For this report, 17 crystals that contain sulfur were studied. Their elastic constant C33 and bulk modulus, as calculated with PET-MAD-S 1.6+D3(BJ) in UPET 0.3.1, are shown in the table.

\begin{tabular}{lrrr}
\hline
crystal & structure & C33 (GPa) & bulk modulus (GPa) \\
\hline
Ga3In5Se6S2 & P3m1 & 43 & 31.62 \\
Ga2In2Se3S & P3m1 & 43 & 32.60 \\
Bi2TeSeS & R3m & 43 & 36.45 \\
HfSn4Se2S8 & P3m1 & 33 & 36.87 \\
Bi3SbS6 & R3m & 45 & 38.64 \\
KSbS2 & R-3m & 66 & 42.06 \\
MoSeS & P-3m1 & 44 & 44.59 \\
Hg2SeS & P-4m2 & 60 & 52.65 \\
Hg5Se2S3 & R3m & 83 & 52.83 \\
Mg5Se2S3 & R3m & 89 & 54.65 \\
Cd3Hg2Se2S3 & R3m & 82 & 55.84 \\
ZnHgSeS & R3m & 114 & 58.76 \\
MgHgS2 & P-4m2 & 65 & 58.88 \\
Zn2Hg2SeS3 & R3m & 114 & 62.58 \\
MgBeHgS3 & P3m1 & 151 & 65.32 \\
ZnAlBS4 & I-4 & 95 & 68.49 \\
AlInS3 & R32 & 149 & 95.29 \\
\hline
\end{tabular}

The elastic constant C33 and the bulk modulus seem to follow each other: in most cases, a crystal with a higher elastic constant C33 also has a higher bulk modulus. An exception is Hg5Se2S3: its elastic constant C33 is higher than that of MgHgS2 (83 GPa against 65 GPa), yet its bulk modulus is lower (52.83 GPa against 58.88 GPa).

These results do not show whether each crystal can be produced in practice, and some of the structures exist only on paper.